Below are 9 films that contain tantalum with their mean nearest-neighbour distance and surface energy, all computed at the PET-MAD-S 1.6 level using UPET.

```
crystal	crystal structure	film	mean nearest-neighbour distance (Å)	surface energy (J/m²)
Zr2TaSiC4(11-20)	P3m1	5.1 Å	1.996	1.86
Ta3B4(010)	Immm	8.2 Å	2.033	3.88
TaNbN(100)	P4/nmm	4.7 Å	2.079	2.91
TaC(001)	rock salt	6.7 Å	2.167	1.58
Ta3NbC4(010)	C2/m	4.7 Å	2.178	3.77
TaIrSi2(110)	Pmn2_1	10.0 Å	2.443	1.27
TaCu(11-20)	WC type	7.0 Å	2.553	2.00
TaWMo(100)	Fmm2	4.7 Å	2.630	3.62
TaNbRu2(110)	P4/mmm	6.4 Å	2.679	2.69
```

Of all entries, Ta3B4(010) has the highest surface energy, at 3.88 J/m², and TaIrSi2(110) the lowest, at 1.27 J/m². No clear link between mean nearest-neighbour distance and surface energy appears in these data.